Table of defect formation energy, outward shift of the neighbours and maximum shift of a host atom for point defects in crystals that contain molybdenum

The table below lists 15 point defects in crystals that contain molybdenum. For each crystal it gives the defect formation energy, outward shift of the neighbours and maximum shift of a host atom. All values were calculated with PET-MAD-S 1.6 in UPET 0.3.1.

```
crystal,crystal structure,defect,defect formation energy (eV),mean outward shift of neighbours (Å),max. shift of a host atom (Å)
WMo8,I4/mmm,"W-on-Mo antisite (next to 8 Mo), cell of 27 atoms",0.0,0.00,0.01
WMoSi2Ge2,Cm,"Ge-on-Si antisite (next to 5 Ge, 2 Mo and 3 W), cell of 36 atoms",0.6,0.02,0.03
W6Mo,C2/m,"W vacancy (next to 1 Mo and 7 W), cell of 27 atoms",3.3,-0.02,0.03
ZrMoN2,P-6m2,"Mo-on-Zr antisite, cell of 36 atoms",1.8,-0.04,0.04
TiNb2Mo2N5,P3m1,"Nb vacancy (site 2 of 2), cell of 39 atoms",0.8,0.08,0.08
TiNb2Mo4,Fmm2,"Ti vacancy, cell of 27 atoms",2.8,-0.02,0.09
AgMo3,P2/m,"Mo-on-Ag antisite, cell of 24 atoms",0.5,-0.03,0.11
TaMo3Se8,–,"Se vacancy (site 4 of 4), sheet, cell of 35 atoms",2.9,-0.01,0.12
RuMoN2,P6_3/mmc,"N vacancy, cell of 31 atoms",0.2,-0.05,0.12
Ta2Mo2CN3,P3m1,"Mo-on-Ta antisite (next to 6 N), cell of 32 atoms",1.2,-0.01,0.13
Mo5As4,I4/m,"Mo vacancy (12-fold site), cell of 26 atoms",1.7,-0.03,0.14
MoTe2,–,"Mo-on-Te antisite (site 1 of 2), sheet, cell of 36 atoms",4.3,0.05,0.30
BaMoO3,cubic perovskite,"Ba-on-Mo antisite, cell of 35 atoms",1.4,0.31,0.32
TiMoN2,P-3m1,"Mo vacancy, cell of 35 atoms",0.4,0.06,0.35
MoS3,Imma,"Mo-on-S antisite (3-fold site), cell of 32 atoms",0.6,-0.16,0.80
```

Which crystal has the largest outward shift of the neighbours? The answer is the Ba-on-Mo antisite in BaMoO3, with 0.31 Å. The smallest outward shift of the neighbours is found for the Mo-on-S antisite in MoS3, with −0.16 Å. We looked for a connection between the outward shift of the neighbours and the defect formation energy. In this table, none is clearly visible.